# Calculated band gaps of crystals of space group P3m1

Calculated band gaps for 8 crystals of space group P3m1. Method: PBE0@PBE. Code: GPAW. Note on geometry. Relaxed earlier with PBE+D3(BJ), a different method. Mean atomic mass was taken from the chemical formula. No calculation involved.

```
crystal    mean atomic mass (u)  band gap (eV)
W4Se3S5                      94          1.836
WSeS                         98          1.902
HgPbI4                      153          2.685
Sn5Se3S7                     70          1.760
AgAuI2                      140          2.299
Mo2TeSe2S                    85          1.569
W4TeSe7                     118          1.737
PbI2                        154          3.537
```

Most crystals here follow one pattern. The larger the band gap, the higher the mean atomic mass. A few break it. One case that does not fit: W4Se3S5 against W4TeSe7. The band gap of W4Se3S5 is larger (1.836 eV against 1.737 eV). Its mean atomic mass is lower (94 u against 118 u).